### Formation energy and mean nearest-neighbour distance of crystals that contain oxygen

The table below lists the formation energy and mean nearest-neighbour distance of 15 crystals that contain oxygen, all calculated with MACE-MPA-0 in MACE.

<table>
<tr><th>crystal</th><th>formation energy (eV/atom)</th><th>mean nearest-neighbour distance (Å)</th></tr>
<tr><td>HfSiGe2O8 (C2)</td><td>-2.481</td><td>1.721</td></tr>
<tr><td>In2PO5 (P-1)</td><td>-2.016</td><td>1.785</td></tr>
<tr><td>LiNbO3 (Cmcm)</td><td>-2.531</td><td>1.926</td></tr>
<tr><td>Ti3NbO8 (P6_3mc)</td><td>-2.998</td><td>1.956</td></tr>
<tr><td>Zn4CuO5 (R3m)</td><td>-1.351</td><td>1.994</td></tr>
<tr><td>ScGa2InO6 (P-3m1)</td><td>-2.356</td><td>2.003</td></tr>
<tr><td>YAlO3 (R32)</td><td>-3.242</td><td>2.027</td></tr>
<tr><td>MgHfO3 (Cmce)</td><td>-3.286</td><td>2.079</td></tr>
<tr><td>MgHg3O4 (Pm)</td><td>-0.911</td><td>2.136</td></tr>
<tr><td>BaSr3Ta2In2O12 (I4mm)</td><td>-2.761</td><td>2.176</td></tr>
<tr><td>ZrSO (P4/nmm)</td><td>-2.512</td><td>2.383</td></tr>
<tr><td>Mg4Se3O (R3m)</td><td>-1.413</td><td>2.384</td></tr>
<tr><td>Li16Ta2As8O (R-3)</td><td>-0.773</td><td>2.415</td></tr>
<tr><td>Y4BiAsO4 (C2/m)</td><td>-2.752</td><td>2.461</td></tr>
<tr><td>Ba3GeO4 (Pm-3m)</td><td>-2.032</td><td>2.711</td></tr>
</table>

The formation energy ranges from -3.286 eV/atom for MgHfO3 to -0.773 eV/atom for Li16Ta2As8O. No clear trend links the mean nearest-neighbour distance to the formation energy among the entries listed. With 1.994 Å and 2.027 Å, Zn4CuO5 and YAlO3 are close in mean nearest-neighbour distance, yet their formation energy is -1.351 eV/atom and -3.242 eV/atom respectively. Whether each of these crystals can be made is a question these calculations do not answer, and some of them exist only on paper.